Calculations with PET-OMat-S in UPET gave the elastic constant C12, Poisson's ratio and Debye temperature of the 14 crystals that contain aluminium in this table.

| crystal | structure | C12 (GPa) | Poisson's ratio | elastic Debye temperature (K) |
|---|---|---|---|---|
| GaAlN2 | P-4m2 | 41 | 0.2364 | 736 |
| ZrAl2 | cubic Laves | 49 | 0.1948 | 543 |
| Zr5Al2C3 | R-3m | 76 | 0.2121 | 531 |
| Nb2Al3Pt | P6_3/mmc | 82 | 0.2421 | 459 |
| Al2CoIr | Heusler | 163 | 0.3064 | 426 |
| Al2RhMo | P4/mmm | 68 | 0.3226 | 421 |
| ThAl8Pd4 | I4/mmm | 76 | 0.2740 | 403 |
| Al2NiCu | R3m | 96 | 0.3324 | 402 |
| AlPt | P2_13 | 131 | 0.3228 | 330 |
| AlMo4Se8 | F-43m | 51 | 0.2659 | 307 |
| Al4CdAs4Te | R3m | 37 | 0.2767 | 306 |
| TiAlInP3 | P3m1 | 50 | 0.3528 | 305 |
| Al2GaAs3 | P-3m1 | 47 | 0.3222 | 303 |
| ScAlP2 | P3m1 | 48 | 0.3960 | 296 |

The Poisson's ratio ranges from 0.1948 for ZrAl2 to 0.3960 for ScAlP2. As a tendency, the Poisson's ratio is lower where the Debye temperature is higher. Compare Al2RhMo and AlMo4Se8: Al2RhMo has the higher Debye temperature (421 K, 307 K), but the higher Poisson's ratio (0.3226, 0.2659). With almost equal Debye temperature, 307 K for AlMo4Se8 and 305 K for TiAlInP3, the two still differ clearly in Poisson's ratio, 0.2659 against 0.3528.